**Maximum atomic spin moment and formation energy of crystals of space group I4/mmm**

The maximum atomic spin moment and formation energy of 19 crystals of space group I4/mmm were calculated with PBEsol, using the unnamed code, and are given in the table. Whether each crystal can be made is not shown by calculations of this kind, and some are known only on paper.

<table>
<tr><th>crystal</th><th>max. spin moment of an atom (μB)</th><th>formation energy (eV/atom)</th></tr>
<tr><td>Ca2VO4</td><td>0.6</td><td>-2.88</td></tr>
<tr><td>Ti5In2CoN2</td><td>0.6</td><td>-0.85</td></tr>
<tr><td>Zr2VN3</td><td>0.9</td><td>-1.58</td></tr>
<tr><td>TiIn2Co5N2</td><td>0.9</td><td>-0.27</td></tr>
<tr><td>Mn8Cr</td><td>1.0</td><td>0.07</td></tr>
<tr><td>CoCu8</td><td>1.1</td><td>0.08</td></tr>
<tr><td>CrNi3</td><td>1.1</td><td>-0.02</td></tr>
<tr><td>Y2NiO4</td><td>1.1</td><td>-2.63</td></tr>
<tr><td>CoNi8</td><td>1.8</td><td>-0.01</td></tr>
<tr><td>Nb4CrN5</td><td>2.2</td><td>-1.04</td></tr>
<tr><td>CoPd8</td><td>2.2</td><td>0.01</td></tr>
<tr><td>In2CoF4</td><td>2.5</td><td>-1.55</td></tr>
<tr><td>FeNi2</td><td>2.5</td><td>-0.04</td></tr>
<tr><td>MnCo5Pt2</td><td>2.8</td><td>-0.04</td></tr>
<tr><td>LaMnBiAs</td><td>2.8</td><td>-0.62</td></tr>
<tr><td>HoIr2Sn2</td><td>3.5</td><td>-0.40</td></tr>
<tr><td>Ba2MnCu2Se2O2</td><td>3.6</td><td>-1.43</td></tr>
<tr><td>BaMn2Sn2</td><td>3.6</td><td>-0.14</td></tr>
<tr><td>K2Na4MnCl8</td><td>4.3</td><td>-1.71</td></tr>
</table>

The highest formation energy belongs to CoCu8 (0.08 eV/atom), the lowest formation energy to Ca2VO4 (-2.88 eV/atom). No clear relation between maximum atomic spin moment and formation energy shows in this table. For the 3 crystals that contain oxygen, mean formation energy is -2.31 eV/atom. For all others it is -0.51 eV/atom.